11 crystals of space group P-3m1. Columns: band gaps. Values calculated with AM05, run in Quantum ESPRESSO. Relaxation was done separately, with PBEsol. The mean atomic mass needs no calculation and is given from the formula.

```
crystal,mean atomic mass (u),band gap (eV)
FeNi4Pd,66.17,0.00
NbRuN2,55.50,0.00
CrCoTe2,91.53,0.00
Zr2AlRu3,85.44,0.00
MnCrTe2,90.53,0.00
Mg3Sb2,63.29,0.19
Mg3As2,44.55,0.88
Ca3P2,36.44,0.90
Mg3P2,26.97,1.12
Y2SeO2,57.76,2.10
SrCa2F6,31.31,7.20
```

Mg3P2 1.12 eV, Mg3As2 0.88 eV, Mg3Sb2 0.19 eV. Band gap decreases with each step down the group. Crystals with a higher mean atomic mass mostly have a smaller band gap. Counterexample: mean atomic mass of Mg3Sb2 is higher than that of NbRuN2 (63.29 u, 55.50 u), yet the band gap of Mg3Sb2 is larger (0.19 eV, 0.00 eV).